## Effective hole mass, effective electron mass and band gap across crystals that contain sulfur

The table lists effective hole mass, effective electron mass and band gap for 8 crystals that contain sulfur, calculated with r2SCAN in VASP. All structures were relaxed with PBE+D3(BJ) before these calculations. Mean atomic mass is not a calculated result. It follows from the formula.

```
crystal            mean atomic mass (u)  hole mass (mₑ)  electron mass (mₑ)  band gap (eV)
MoSeS (R3m)                        69.0             0.7                0.58           0.77
WMo3S8 (P-6m2)                     60.7             0.7                0.58           0.88
Hf2TiSnS8 (Cm)                     65.0             0.7                0.56           0.59
Al4SeS3 (P-6m2)                    35.4             0.6                0.53           1.58
WS2 (P6_3/mmc)                     82.7             0.6                0.49           1.00
Sb4Se3S3 (Pmn2_1)                  82.0             1.5                0.48           1.08
Sb8Se3S9 (Pm)                      75.0             0.8                0.44           1.18
HfPtS4 (P2/m)                      83.6             0.6                0.43           0.87
```

- As a rule, the effective electron mass is smaller in crystals whose mean atomic mass is higher.
- Compare MoSeS and Al4SeS3: mean atomic mass is 69.0 u and 35.4 u, effective electron mass is 0.58 mₑ and 0.53 mₑ. So MoSeS has the higher mean atomic mass but the larger effective electron mass.
- Comparing WS2 with Sb8Se3S9 gives a further exception. With 82.7 u, the mean atomic mass of WS2 is higher than the 75.0 u of Sb8Se3S9, but the effective electron mass of WS2 is larger: 0.49 mₑ versus 0.44 mₑ.